**Table of band gap, ionisation energy and electron affinity for films that contain gallium**

The table lists the band gap, ionisation energy and electron affinity of 9 films that contain gallium, calculated with HSE06@PBE in GPAW. Structural relaxation had been carried out separately, with LDA.

```
crystal	crystal structure	film	band gap (eV)	ionisation energy (eV)	electron affinity (eV)
GaInN2(11-20)	P3m1	6.6 Å	1.85	6.1	4.243
Ga2O3(100)	C2/m	11.8 Å	4.18	8.3	4.127
Al2Ga3P5(010)	Cm	7.7 Å	2.03	6.0	3.969
GaInO3(0001)	R-3	18.6 Å	3.47	7.4	3.888
GaIn2AsP2(010)	Imm2	18.3 Å	1.60	5.3	3.733
GaSb(110)	–	9 Å, Sb at the surface	1.04	4.8	3.714
GaBP2(11-20)	R3m	5.2 Å	0.92	4.6	3.643
GaAs(10-10)	wurtzite	13.7 Å	1.62	5.2	3.567
RbGaF4(100)	I-4m2	7.4 Å	7.45	10.5	3.052
```

Where the ionisation energy is higher, the band gap is mostly larger too. An exception is GaInN2(11-20): its ionisation energy is higher than that of Al2Ga3P5(010) (6.1 eV against 6.0 eV), yet its band gap is smaller (1.85 eV against 2.03 eV). The band gap ranges from 0.92 eV for GaBP2(11-20) to 7.45 eV for RbGaF4(100).